Here we collect 10 films with (001) faces together with their band gap and ionisation energy. Every value was calculated with HSE06, using Quantum ESPRESSO 7.5. Before these calculations, the structures were relaxed with a different method, PBEsol.

```json
[
  {"crystal": "BaCl2(001)", "crystal structure": "–", "film": "9 Å, Cl at the surface", "band gap (eV)": 6.465, "ionisation energy (eV)": 7.749},
  {"crystal": "RbCl(001)", "crystal structure": "rock salt", "film": "9.8 Å", "band gap (eV)": 5.959, "ionisation energy (eV)": 6.926},
  {"crystal": "CsCl(001)", "crystal structure": "rock salt", "film": "13.8 Å", "band gap (eV)": 5.847, "ionisation energy (eV)": 6.664},
  {"crystal": "Ba2ICl3(001)", "crystal structure": "–", "film": "9 Å, I at the surface", "band gap (eV)": 5.456, "ionisation energy (eV)": 7.279},
  {"crystal": "RbBr(001)", "crystal structure": "rock salt", "film": "17.0 Å", "band gap (eV)": 5.348, "ionisation energy (eV)": 6.612},
  {"crystal": "CsBr(001)", "crystal structure": "rock salt", "film": "14.4 Å", "band gap (eV)": 5.318, "ionisation energy (eV)": 6.400},
  {"crystal": "SrH2(001)", "crystal structure": "–", "film": "14 Å, H at the surface", "band gap (eV)": 3.844, "ionisation energy (eV)": 4.808},
  {"crystal": "CaS(001)", "crystal structure": "rock salt", "film": "11.3 Å", "band gap (eV)": 3.508, "ionisation energy (eV)": 5.463},
  {"crystal": "Si(001)", "crystal structure": "diamond", "film": "5.4 Å, H-capped", "band gap (eV)": 2.757, "ionisation energy (eV)": 5.873},
  {"crystal": "NaSi2(001)", "crystal structure": "P4_132", "film": "6.4 Å", "band gap (eV)": 0.589, "ionisation energy (eV)": 4.373}
]
```

The band gap is largest for BaCl2(001), at 6.465 eV, and smallest for NaSi2(001), at 0.589 eV. On the whole, the band gap is larger where the ionisation energy is higher, although this is a tendency and not a strict rule. Si(001) and SrH2(001) go against the tendency. Although the ionisation energy of Si(001) is higher (5.873 eV versus 4.808 eV), its band gap is smaller than that of SrH2(001) (2.757 eV versus 3.844 eV). Averaged over the 4 crystals that contain chlorine, the band gap is 5.932 eV, compared with 3.561 eV for the remaining crystals.